# Maximum zone-centre phonon frequency without LO shift, bulk modulus, formation energy and density of crystals that contain tungsten

Below are maximum zone-centre phonon frequency without LO shift, bulk modulus, formation energy and density of 15 crystals that contain tungsten. They come from PET-OMAD-S calculations run in UPET 0.3.1. Some of these crystals exist only on paper. Calculations like these cannot show which of them can be made.

\begin{tabular}{lrrrr}
\hline
crystal & max. phonon at Γ, no LO shift (cm⁻¹) & bulk modulus (GPa) & formation energy (eV/atom) & density (g/cm³) \\
\hline
ZrTiWSi6 (P2) & 391.37 & 156.19 & -0.56 & 6.31 \\
VWMo2Si8 (I-4m2) & 414.21 & 197.99 & -0.55 & 6.87 \\
TiTaAl5W (P4/mmm) & 332.82 & 131.04 & -0.21 & 7.25 \\
NbWSi4 (Cmmm) & 372.28 & 186.84 & -0.50 & 7.76 \\
W2MoSi6 (C222) & 410.84 & 210.66 & -0.45 & 8.78 \\
WMoSi2Ge2 (P4mm) & 366.74 & 192.70 & -0.31 & 9.46 \\
WMo5N6 (C2/m) & 629.07 & 349.10 & -0.59 & 10.54 \\
Nb3W (Pmma) & 236.62 & 175.56 & -0.01 & 11.27 \\
TiWN (Cm) & 640.56 & 257.68 & -1.01 & 11.47 \\
TiAlW2 (P4/mmm) & 358.14 & 181.78 & 0.07 & 11.94 \\
TaVWN3 (Amm2) & 607.03 & 330.71 & -1.03 & 12.99 \\
TiTaRuW (F-43m) & 285.68 & 226.65 & -0.11 & 13.93 \\
Ta2WC3 (C2/m) & 714.24 & 326.91 & -0.39 & 15.03 \\
TiTaW2 (Pmmm) & 282.50 & 207.11 & -0.02 & 15.42 \\
TaWCN (Cm) & 673.02 & 344.98 & -0.70 & 15.43 \\
\hline
\end{tabular}

On the whole, the maximum zone-centre phonon frequency without LO shift follows the bulk modulus upward. One exception involves TiTaW2 and ZrTiWSi6. Of the two, TiTaW2 has the higher bulk modulus, 207.11 GPa to 156.19 GPa. Its maximum zone-centre phonon frequency without LO shift, at 282.50 cm⁻¹, is lower than the 391.37 cm⁻¹ of ZrTiWSi6.